## Calculated defect formation energy and density of states near the Fermi level of silicon vacancies

The following table gathers calculated values of the defect formation energy and density of states near the Fermi level for 16 silicon vacancies. All of them come from r2SCAN calculations carried out in GPAW 26.7.0.

```
crystal     crystal structure                                                      defect  defect formation energy (eV)  DOS within 0.4 eV of the Fermi level (states/eV per atom)
Si4GeSnC4                P3m1                  Si vacancy (site 3 of 4), cell of 29 atoms                           4.0                                                        0.2
TiTaSi4                P2_1/m                  Si vacancy (site 4 of 4), cell of 23 atoms                           0.3                                                        0.3
Mo3Si                   Pm-3n                                Si vacancy, cell of 31 atoms                           3.6                                                        0.5
W4Si7Ge                  Amm2                  Si vacancy (site 5 of 5), cell of 23 atoms                           2.7                                                        0.3
Ti3IrSi4                   Pm                  Si vacancy (site 4 of 4), cell of 31 atoms                           1.5                                                        0.6
Si5C                    P-6m2                  Si vacancy (site 1 of 5), cell of 35 atoms                           1.7                                                        0.2
Hf3Si2                 P4/mbm                                Si vacancy, cell of 29 atoms                           1.4                                                        0.7
TaSi2                  P6_222                  Si vacancy (site 1 of 2), cell of 26 atoms                           2.1                                                        0.3
Si3Ge3C2                 P3m1                  Si vacancy (site 1 of 3), cell of 31 atoms                           2.3                                                        0.2
MoSi3C4                  P3m1                  Si vacancy (site 3 of 3), cell of 31 atoms                           5.4                                                        0.3
V3Si                    Pm-3n                                Si vacancy, cell of 31 atoms                           5.1                                                        1.2
Si5C3                    P3m1                  Si vacancy (site 3 of 5), cell of 31 atoms                          -2.2                                                        0.1
Si4Ge2SnC3               P3m1                  Si vacancy (site 3 of 4), cell of 29 atoms                           2.3                                                        0.2
TiSi2                    Cmcm                  Si vacancy (8-fold site), cell of 29 atoms                           0.4                                                        0.3
NbSi2C3                  P3m1                  Si vacancy (site 2 of 2), cell of 23 atoms                           5.0                                                        0.2
ZrTi3Si8                 Amm2  Si vacancy (next to 6 Si, 4 Ti and 2 Zr), cell of 35 atoms                           0.9                                                        0.3
```

In this table, the density of states near the Fermi level and the defect formation energy show no clear relation to each other. For the 4 crystals that contain titanium, the defect formation energy averages 0.8 eV. The other crystals in the table average 2.8 eV. Defect energies are for neutral defects, with atoms exchanged with the pure elements.